Table of lattice parameter a and formation energy for crystals with the half-Heusler structure that contain lead

For 6 crystals with the half-Heusler structure that contain lead, I calculated the lattice parameter a and formation energy with MACE-MPA-0 in MACE, and the results are in the table below.

| crystal | a (Å) | formation energy (eV/atom) |
|---|---|---|
| NiPbC | 5.7394 | 1.491 |
| NbCoPb | 6.0920 | 0.084 |
| CdPtPb | 6.6325 | -0.217 |
| LiTbPb | 6.6607 | -0.319 |
| YAuPb | 6.8630 | -0.683 |
| PbICl | 7.5373 | -0.953 |

Of all the crystals here, NiPbC has the highest formation energy (1.491 eV/atom) and PbICl the lowest (-0.953 eV/atom). Ranking by formation energy gives the same list as ranking by lattice parameter a, only turned upside down.